The table below lists the defect formation energy and gap between filled and empty levels of 11 point defects in crystals that contain tungsten, all calculated with PBE+D3(BJ) in GPAW.

```
crystal,crystal structure,defect,defect formation energy (eV),gap between filled and empty levels (eV)
W3MoSe7S,P3m1,"S-on-Se antisite (site 7 of 7), cell of 36 atoms",-0.5,0.76
WMoS4,P-6m2,"S interstitial, −3% biaxial strain in the (0001) plane, cell of 25 atoms",3.2,0.65
WMoSe4,P-6m2,"Mo-on-W antisite, +3% biaxial strain in the (0001) plane, cell of 24 atoms",-0.4,0.62
W3MoSe4S4,Cm,"Se vacancy (site 4 of 4), cell of 23 atoms",3.0,0.37
W3MoS8,Pmm2,"S vacancy (site 3 of 4), cell of 23 atoms",3.5,0.30
W4Se7S,P3m1,"Se vacancy (site 6 of 7), cell of 35 atoms",3.2,0.22
W2Mo2TeSe7,Pm,"Se vacancy (site 7 of 7), cell of 23 atoms",3.3,0.17
WMo2Se3S3,Cm,"Cu interstitial, cell of 28 atoms",1.7,0.00
W2Mo2Se7S,P3m1,"S-on-W antisite (site 2 of 2), cell of 36 atoms",4.4,0.00
WMoTe4,P-6m2,"Te interstitial, cell of 25 atoms",4.6,0.00
WMoTeSe3,P3m1,"W vacancy (next to 6 Se), cell of 35 atoms",4.8,0.00
```

As a rule, though not without exceptions, a larger gap between filled and empty levels goes together with a lower defect formation energy in this table. A case that runs against it is the S vacancy in W3MoS8, whose gap between filled and empty levels of 0.30 eV exceeds the 0.00 eV of the Cu interstitial in WMo2Se3S3, while its defect formation energy of 3.5 eV is higher than the value for the Cu interstitial in WMo2Se3S3, 1.7 eV. Taking the 3 crystals that contain tellurium as one group, we find a mean gap between filled and empty levels of 0.06 eV, and for all other crystals 0.36 eV.